## Distance to the site's neighbours and change in volume per atom of point defects in crystals that contain aluminium

Calculations with PBEsol in VASP give the distance to the site's neighbours and change in volume per atom of the 13 point defects in crystals that contain aluminium shown in the table.

| crystal | crystal structure | defect | mean distance to neighbours (Å) | change in volume (%) |
|---|---|---|---|---|
| Al2Cu | CdI2 type | Pd-doped, cell of 27 atoms | 2.719 | 0.27 |
| TiAlRu2 | Heusler | 12.5% Nb | 2.616 | 0.99 |
| Al3AsP2 | P3m1 | Sn-doped, cell of 54 atoms | 2.590 | 1.40 |
| Al3Ga2SbAs4 | R3m | Zn-doped, cell of 30 atoms | 2.515 | -0.65 |
| AlGa2InP4 | P-42m | Hg-doped, cell of 32 atoms | 2.513 | 1.14 |
| Al5InAs3P3 | Cm | 11.1% Si | 2.446 | -0.03 |
| Al2SbAs | R3m | Ni-doped, cell of 28 atoms | 2.407 | -2.28 |
| GaAl3As4 | Cm | Si-doped, cell of 32 atoms | 2.401 | -0.54 |
| Al2Ga3As4P | R3m | 25% S | 2.384 | -0.62 |
| Al2PN | P3m1 | O-doped, cell of 36 atoms | 2.175 | 1.75 |
| AlAgSiO4 | I-4 | Sn-doped, cell of 35 atoms | 2.042 | 3.27 |
| ScAlCO | R-3m | N-doped, cell of 32 atoms | 1.978 | -0.81 |
| InAlN2 | P3m1 | Si-doped, cell of 32 atoms | 1.837 | 0.07 |

Of all entries, Pd-doped Al2Cu has the largest distance to the site's neighbours (2.719 Å) and Si-doped InAlN2 the smallest (1.837 Å). No clear trend connects the change in volume per atom with the distance to the site's neighbours for these crystals.